Crystals that contain oxygen: formation energy and band gap

Calculations with PBE in VASP gave the formation energy and band gap shown here. The set covers 10 crystals that contain oxygen.

```
crystal,structure,formation energy (eV/atom),band gap (eV)
Ba2TiTaO6,Fm-3m,-3.061,0.000
TiSiO4,Fmmm,-2.903,3.356
Rb3Ta2NbO9,P-3m1,-2.535,1.788
ZrTi3S2O6,C2/m,-2.464,0.196
NbW2O8,Cmmm,-2.253,0.000
Nb2Cd2O7,Fd-3m,-2.140,1.979
Ca2MgZn3O6,R3,-2.076,1.719
WP2O8,Pnnm,-2.025,1.738
Zr2CO,R-3m,-1.837,0.000
Zn4GeO5,R3m,-1.258,0.287
```

No clear trend links the formation energy to the band gap here. Split the table by whether the crystals contain titanium. The 3 that do have a mean formation energy of -2.809 eV/atom. The others have -2.018 eV/atom.